The table below gives the density of states near the Fermi level and Fermi velocity of 16 elemental crystals, as calculated with r2SCAN in Quantum ESPRESSO 7.5. Structural relaxation preceded these calculations and was carried out with PBE.

```
crystal  structure  DOS within 0.2 eV of the Fermi level (states/eV per atom)  mean Fermi velocity (×10⁵ m/s)
Ag             fcc                                                      0.262                            14.6
Hf             bcc                                                      1.870                             3.9
Ni             hcp                                                      1.918                             2.1
Ag             hcp                                                      0.266                            14.4
Au             fcc                                                      0.280                            13.9
Hf          P6/mmm                                                      0.744                             3.2
Cr             fcc                                                      1.713                             3.2
Fe             fcc                                                      0.664                             5.0
Co             fcc                                                      0.654                             5.5
Pt             fcc                                                      1.792                             4.2
Pt             bcc                                                      0.913                             7.4
Ti             fcc                                                      1.516                             3.5
Si        I4_1/amd                                                      0.333                            13.4
Mn             bcc                                                      1.567                             3.8
Ru             fcc                                                      1.058                             6.9
Zr             hcp                                                      0.838                             3.8
```

The highest Fermi velocity in the table belongs to Ag (fcc) (14.6 ×10⁵ m/s). The lowest is that of Ni (2.1 ×10⁵ m/s). In general, a higher density of states near the Fermi level is accompanied by a lower Fermi velocity, though the relation is not strict. Compare Pt (fcc) and Hf (P6/mmm): the density of states near the Fermi level is higher for Pt (fcc) (1.792 states/eV per atom against 0.744 states/eV per atom), whereas the Fermi velocity of Pt (fcc) is higher (4.2 ×10⁵ m/s against 3.2 ×10⁵ m/s). This does not follow the tendency. Another departure concerns Hf (bcc) and Ti. Although Hf (bcc) possesses the higher density of states near the Fermi level of the two, 1.870 states/eV per atom as opposed to 1.516 states/eV per atom, its Fermi velocity of 3.9 ×10⁵ m/s is higher than that of Ti, which is 3.5 ×10⁵ m/s.